For this part of the work we calculated the band gaps of 11 crystals that contain aluminium, using PW91 as implemented in ABINIT, and the results are collected in the table below. We took the crystal structures as relaxed earlier with PBE. The mean atomic mass in the table is not a result of the calculations but follows directly from the formula.

```
crystal,band gap (eV),mean atomic mass (u)
Al3GaO6 (R-3),4.52,24.67
AlN (zinc blende),3.35,20.49
GaAl3N4 (P-43m),3.33,25.84
Ga3AlN4 (Pm),2.24,36.52
AlGa2InO6 (Cm),2.07,37.72
AlIn3O6 (R3),1.59,46.74
VAlC2 (R3m),0.83,25.49
AlGaIn2N4 (P-42m),0.71,47.80
Sc3AlN4 (Cmmm),0.34,27.23
Al2CoCu (P4/mmm),0.00,44.11
AlCo (CsCl type),0.00,42.96
```

For the rest of the table the mean band gap is 1.02 eV, whereas for the 5 crystals that contain gallium it is 2.57 eV. In most cases, the crystals whose band gap is larger are those whose mean atomic mass is lower. The comparison between Ga3AlN4 and VAlC2 runs the other way. Although the band gap of Ga3AlN4 is larger, at 2.24 eV against 0.83 eV, its mean atomic mass is higher, at 36.52 u against 25.49 u.